# Point defects in crystals that contain carbon: calculated defect formation energy, density of states near the Fermi level, maximum shift of a host atom and outward shift of the neighbours

The defect formation energy, density of states near the Fermi level, maximum shift of a host atom and outward shift of the neighbours of 18 point defects in crystals that contain carbon were calculated with PBEsol in VASP, and the results are collected in the following table.

| crystal | crystal structure | defect | defect formation energy (eV) | DOS within 0.4 eV of the Fermi level (states/eV per atom) | max. shift of a host atom (Å) | mean outward shift of neighbours (Å) |
|---|---|---|---|---|---|---|
| MoSiC2 | P-4m2 | Si vacancy, cell of 31 atoms | 2.19 | 0.54 | 0.385 | 0.39 |
| Nb2InC | P6_3/mmc | C vacancy, cell of 31 atoms | 2.71 | 0.50 | 0.043 | -0.03 |
| TaMoC2 | P-6m2 | Mo vacancy, cell of 35 atoms | 6.18 | 0.45 | 0.184 | 0.16 |
| TaMoCN | P-6m2 | C vacancy, cell of 31 atoms | 1.49 | 0.42 | 0.119 | 0.06 |
| Zr2AlC | P6_3/mmc | Al-on-Zr antisite, cell of 32 atoms | 2.10 | 0.41 | 0.136 | 0.00 |
| TaSiC2 | P3m1 | C vacancy (next to 3 Si and 1 Ta), cell of 35 atoms | 1.70 | 0.41 | 0.426 | -0.16 |
| Nb2CS | P6_3/mmc | C-on-S antisite, cell of 32 atoms | 2.03 | 0.41 | 0.182 | -0.18 |
| NbC | I4/mmm | C vacancy, −0.8% biaxial strain in the (001) plane, cell of 31 atoms | -1.05 | 0.37 | 0.105 | 0.09 |
| TaNbCN | P3m1 | C-on-N antisite (next to 3 Nb and 3 Ta), cell of 32 atoms | 1.18 | 0.36 | 0.042 | -0.02 |
| WSiC2 | P3m1 | Si vacancy, cell of 35 atoms | 4.52 | 0.33 | 0.225 | 0.20 |
| ZrWC2 | R-3m | Zr-on-W antisite, cell of 28 atoms | -1.62 | 0.30 | 0.062 | 0.06 |
| ZrTa2C3 | P-3m1 | C vacancy (site 3 of 4), cell of 35 atoms | 0.92 | 0.30 | 0.081 | 0.08 |
| Zr3NbC4 | R-3m | Zr vacancy (site 1 of 2), cell of 31 atoms | 8.52 | 0.29 | 0.080 | 0.07 |
| Hf3MoC4 | R-3m | Mo-on-Hf antisite (site 1 of 2), cell of 32 atoms | 2.22 | 0.27 | 0.193 | -0.05 |
| HfTi3C2N2 | P4/mmm | Ti vacancy (next to 2 C and 4 N), cell of 31 atoms | 5.35 | 0.25 | 0.119 | 0.11 |
| Hf4TaC5 | I4/m | C vacancy (next to 4 Hf and 2 Ta), cell of 29 atoms | 1.08 | 0.19 | 0.170 | 0.09 |
| Si3C | P-4m2 | Si-on-C antisite, cell of 32 atoms | -0.79 | 0.13 | 0.348 | 0.35 |
| Si3Ge2C | I-4m2 | C-on-Ge antisite, cell of 30 atoms | -0.05 | 0.12 | 0.430 | -0.35 |

The maximum shift of a host atom ranges from 0.042 Å for the C-on-N antisite in TaNbCN up to 0.430 Å for the C-on-Ge antisite in Si3Ge2C. The maximum shift of a host atom does not follow the density of states near the Fermi level in any obvious way here. Taking the 5 crystals that contain silicon as one group, we find a mean maximum shift of a host atom of 0.363 Å, and for all other crystals 0.117 Å. All defects considered here are neutral, and their energies are given for atoms exchanged with the pure elements.